**Computed defect formation energy and maximum shift of a host atom for point defects in crystals that contain indium**

The table below lists the defect formation energy and maximum shift of a host atom of 10 point defects in crystals that contain indium, calculated with MACE-MPA-0+D3(BJ) in MACE 0.3.16.

```
crystal      crystal structure                                                                                     defect  defect formation energy (eV)  max. shift of a host atom (Å)
InSe                     P-6m2  Se-on-In antisite (site 2 of 2), +2% biaxial strain in the (0001) plane, cell of 32 atoms                          0.89                          0.837
GaIn3As3P                  R3m                                                        As-on-Ga antisite, cell of 32 atoms                          1.46                          0.162
Ga3InB2P6                 P3m1                                                           H interstitial, cell of 37 atoms                         -0.26                          0.601
Al3Ga2InAs6                 Cm                                          In-on-Al antisite (site 3 of 3), cell of 24 atoms                          0.70                          0.180
AlInAs2                  P-4m2                 Al interstitial, +2.4% biaxial strain in the (001) plane, cell of 33 atoms                          1.81                          0.127
GaInP2                    P3m1                                                  P vacancy (site 6 of 6), cell of 35 atoms                          1.33                          0.543
In2SbAs                   P3m1                                                        As-on-Sb antisite, cell of 36 atoms                         -0.32                          0.135
InAs               zinc blende                                                        As-on-In antisite, cell of 32 atoms                          1.15                          0.045
Ga3InTe2Se2               P3m1                                                          In interstitial, cell of 33 atoms                          0.94                          0.188
AlGaInN3                  P3m1                                                           N interstitial, cell of 25 atoms                          2.55                          0.684
```

The highest defect formation energy in the table belongs to the N interstitial in AlGaInN3, at 2.55 eV, while the lowest is that of the As-on-Sb antisite in In2SbAs, at -0.32 eV. For the crystals considered here, the defect formation energy and the maximum shift of a host atom vary largely independently of each other. A mean defect formation energy of 1.69 eV is found for the 3 crystals that contain aluminium, compared with 0.74 eV for the rest of the table.